This table collects PET-OMat-S results for the mean nearest-neighbour distance and surface energy of 11 films that contain cadmium. I performed the calculations with UPET 0.3.1.

| crystal | crystal structure | film | mean nearest-neighbour distance (Å) | surface energy (J/m²) |
|---|---|---|---|---|
| CdAg2(010) | Immm | 8.3 Å | 2.94 | 0.8 |
| ZnCdO2(11-20) | R3m | 3.4 Å | 1.92 | 0.5 |
| CdGeN2(010) | Pna2_1 | 13.7 Å | 1.95 | 1.3 |
| Cd3TeSe2(11-20) | P3m1 | 4.4 Å | 2.64 | 0.2 |
| MgCd(110) | Pmma | 4.1 Å | 3.01 | 0.6 |
| Zn3Cd2S5(11-20) | R3m | 7.9 Å | 2.36 | 0.3 |
| HgCdSe2(11-20) | P3m1 | 6.6 Å | 2.63 | 0.2 |
| MgZnCdTe3(11-20) | P3m1 | 9.1 Å | 2.72 | 0.2 |
| CdS(110) | zinc blende | 12.6 Å | 2.52 | 0.4 |
| CdSn2Te3(10-10) | P-3m1 | 3.9 Å | 2.87 | 0.3 |
| CdSe(10-10) | wurtzite | 7.6 Å | 2.61 | 0.2 |

Sorting the crystals by mean nearest-neighbour distance reveals no clear pattern in the surface energy. I find a similar mean nearest-neighbour distance for ZnCdO2(11-20) and CdGeN2(010), 1.92 Å against 1.95 Å, while the surface energy separates them clearly, 0.5 J/m² against 1.3 J/m².